For 13 crystals of space group P3m1 that contain selenium I calculated the band gaps with HSE06@PBE, using GPAW. The results are in the table. The structures were relaxed beforehand with r2SCAN, not with the method used here. The mean atomic mass needs no calculation beyond the formula itself.

```
crystal,mean atomic mass (u),band gap (eV)
Zn4SeS3,54.58,2.708
MgZn5Se3S3,57.02,2.642
Zn8Se3S5,57.52,2.499
Mg3HgSe2S2,61.95,2.099
Zn2CdSeS2,64.38,1.579
Mg2Cd4Se3S3,69.28,1.858
Cd3SeS2,80.05,1.526
Zn5PbSe6,83.99,1.317
MgCd7Se8,90.18,1.515
Cd5PbSe3S3,91.86,1.685
ZnHgSeS,94.25,1.185
Cd7HgSe8,101.20,0.977
HgPbTeSe,153.59,0.432
```

Zn4SeS3 has the largest band gap in the table, 2.708 eV, and HgPbTeSe has the smallest band gap, 0.432 eV. As a rule in this table, a larger band gap goes together with a lower mean atomic mass.

I note Cd5PbSe3S3 against Cd3SeS2 as an exception: the band gap is 1.685 eV vs. 1.526 eV, so the band gap of Cd5PbSe3S3 is larger, while its mean atomic mass, 91.86 u, is higher than the 80.05 u I get for Cd3SeS2. Among the entries, 9 crystals contain sulfur. Their mean band gap is 1.976 eV, while the others average 1.060 eV.